Mean nearest-neighbour distance and density of crystals that contain tellurium

Consider the 19 crystals that contain tellurium in the table below, whose mean nearest-neighbour distance and density have been obtained from r2SCAN calculations run in the unnamed plane-wave code. Note that the column for the mean atomic mass comes from the formula alone and not from the calculations.

```
crystal	mean atomic mass (u)	mean nearest-neighbour distance (Å)	density (g/cm³)
TiTe (WC type)	87.7	2.793	6.857
BiTeF (P6_3mc)	118.5	2.699	7.041
In4CdAs4Te (R3m)	99.9	2.659	5.582
MgCd2Te3 (Pm)	105.3	2.816	5.029
Be2TeSe (P-4m2)	56.1	2.315	4.696
BaCu2PbTe4 (Imma)	122.8	2.776	6.724
Fe2TeSO8F2 (C2)	31.2	1.732	4.073
GaAgTe2 (P3m1)	108.2	2.760	6.580
TiPdTe4 (P-3m1)	110.8	2.739	6.642
Y4Sb2Te3 (P-43m)	109.1	3.021	4.405
Sc2Ge3Te3Se3 (C2/m)	84.3	2.774	5.396
Y5AuTe4 (I4/m)	115.2	2.959	6.591
CdPbTe2 (R-3m)	143.7	3.111	7.607
SnTe2 (Fd-3m)	124.6	2.966	6.145
GeSnTe2 (C2/m)	111.6	3.010	6.244
MoTeO6 (P4cc)	39.9	1.849	5.073
Cu2SiTe3 (Imm2)	89.7	2.537	5.720
Mg2Cd2HgTeSe4 (C2)	91.8	2.622	5.218
PtPbTeSe (P4/mmm)	152.2	2.885	10.206
```

Broadly speaking, the crystals with a higher mean atomic mass are also those with a higher density, though the link is a tendency rather than a rule. A case that runs against it is Y4Sb2Te3, whose mean atomic mass of 109.1 u exceeds the 87.7 u of TiTe, while its density of 4.405 g/cm³ is lower than the value for TiTe, 6.857 g/cm³. The density of Y4Sb2Te3 is lower than that of TiTe even though Y4Sb2Te3 has the heavier atoms. This is explained by the volume per atom, which is 41.1 Å³ for Y4Sb2Te3 and only 21.2 Å³ for TiTe. Because density equals mean atomic mass over volume per atom, the extra room taken by each atom of Y4Sb2Te3 more than cancels its extra mass. The density ranges from 4.073 g/cm³ for Fe2TeSO8F2 up to 10.206 g/cm³ for PtPbTeSe.